Calculated values of the lattice parameter c and mean nearest-neighbour distance follow for 10 crystals of the WC type. The method is SCAN, and the program is VASP 6.6.1. Mean atomic masses are obtained from the formulas, independently of any calculation.

| crystal | c (Å) | mean atomic mass (u) | mean nearest-neighbour distance (Å) |
|---|---|---|---|
| TiCu | 4.490 | 56 | 2.6842 |
| AgIr | 4.832 | 150 | 2.6913 |
| HfTe | 3.828 | 153 | 2.8730 |
| NbP | 3.323 | 62 | 2.5375 |
| YSc | 5.418 | 67 | 3.3839 |
| CoW | 4.214 | 121 | 2.6110 |
| FeRu | 3.989 | 78 | 2.4919 |
| WC | 2.827 | 98 | 2.1897 |
| TiTe | 3.631 | 88 | 2.7758 |
| TiC | 2.682 | 30 | 2.2091 |

In the table, YSc has the largest mean nearest-neighbour distance, at 3.3839 Å, and WC has the smallest mean nearest-neighbour distance, at 2.1897 Å. A larger lattice parameter c generally goes with a larger mean nearest-neighbour distance. An exception: TiCu, with a larger lattice parameter c than HfTe (4.490 Å against 3.828 Å), has a mean nearest-neighbour distance of 2.6842 Å, which is smaller than the 2.8730 Å of HfTe. Likewise, CoW has a larger lattice parameter c than TiTe (4.214 Å vs. 3.631 Å) and nevertheless a smaller mean nearest-neighbour distance (2.6110 Å vs. 2.7758 Å).